This table contains calculated electron affinity, ionisation energy and band gap for 16 films with (100) faces. Method: RPBE. Program: GPAW. The calculations used structures previously relaxed with PBEsol.

```
crystal	crystal structure	film	electron affinity (eV)	ionisation energy (eV)	band gap (eV)
Si5Ge2C3(100)	C2	11.4 Å	4.03	4.4	0.32
GaIn2P3(100)	I-4m2	6.1 Å	4.62	5.1	0.47
In2SeS(100)	Pmn2_1	6.0 Å	4.54	5.3	0.73
Cd4HgTe5(100)	I-4	20.5 Å	4.14	4.9	0.73
Si2Sn(100)	I4_1/amd	6.1 Å, H-capped	3.39	4.4	0.98
AgIO4(100)	I-42m	5.2 Å	5.57	6.7	1.15
GaInTe5(100)	I-4	7.9 Å	3.97	5.2	1.25
Zn4CdSe4S(100)	Imm2	8.0 Å	3.64	5.7	2.05
TaNO(100)	C2/m	18.6 Å	4.63	6.7	2.09
HfO2(100)	P4_2/nmc	5.3 Å	1.88	4.4	2.53
K2PtH4(100)	I4/mmm	14.2 Å	2.15	4.8	2.66
Sr2ZrTiO6(100)	I4/m	11.2 Å	3.06	6.0	2.97
ZnCl2(100)	Pna2_1	12.8 Å	3.52	6.8	3.31
Li2GeO3(100)	Cmc2_1	9.6 Å	2.14	6.0	3.91
Al2O3(100)	–	12 Å, Al at the surface	2.24	6.8	4.52
SiO2(100)	Pna2_1	5.1 Å	2.50	8.3	5.76
```

For AgIO4(100) and Al2O3(100), the ionisation energy is 6.7 eV and 6.8 eV respectively, nearly the same, whereas the band gap is 1.15 eV and 4.52 eV. The table shows a tendency for the band gap to be larger in crystals whose ionisation energy is higher. An exception is In2SeS(100): its ionisation energy is higher than that of HfO2(100) (5.3 eV against 4.4 eV), but its band gap is smaller (0.73 eV against 2.53 eV). AgIO4(100) and K2PtH4(100) also depart from the tendency. AgIO4(100) has the higher ionisation energy (6.7 eV vs. 4.8 eV) but the smaller band gap (1.15 eV vs. 2.66 eV). Among the 7 crystals that contain oxygen, the ionisation energy averages 6.4 eV. The other crystals average 5.2 eV.